# Calculated volume per atom and density for crystals that contain aluminium

For 9 crystals that contain aluminium I give here the volume per atom and density. The values come from my own calculations with LDA, run in VASP 6.6.1. The mean atomic mass in the table is not a result of the calculations. It follows directly from the formula.

| crystal | volume per atom (Å³) | mean atomic mass (u) | density (g/cm³) |
|---|---|---|---|
| ScAl7N8 (P3m1) | 10.7 | 21.62 | 3.4 |
| ScAl3N4 (Cm) | 11.1 | 22.74 | 3.4 |
| Ti2AlN (P6_3/mmc) | 12.6 | 34.18 | 4.5 |
| Al3Ir (P6_3/mmc) | 15.0 | 68.29 | 7.6 |
| TiAl2 (Cmmm) | 15.1 | 33.94 | 3.7 |
| ScAl (CsCl type) | 18.2 | 35.97 | 3.3 |
| AlP (P6_3/mmc) | 19.1 | 28.98 | 2.5 |
| Mg5Al3 (R-3m) | 19.1 | 25.31 | 2.2 |
| ScAl (R-3m) | 19.6 | 35.97 | 3.0 |

The largest volume per atom in the table belongs to ScAl (R-3m) (19.6 Å³), the smallest to ScAl7N8 (10.7 Å³). A higher density mostly goes with a smaller volume per atom in this table. The tendency does not hold for Al3Ir and ScAl7N8: with 7.6 g/cm³ the density of Al3Ir is higher than the 3.4 g/cm³ of ScAl7N8, while the volume per atom of Al3Ir, 15.0 Å³, is larger than that of ScAl7N8, 10.7 Å³. Density is mean atomic mass over volume per atom. For Al3Ir the mean mass is 68.29 u, for ScAl7N8 it is 21.62 u, and this difference more than makes up for the larger volume per atom of Al3Ir. A mean volume per atom of 11.5 Å³ for the 3 crystals that contain nitrogen stands against a mean of 17.7 Å³ for all others.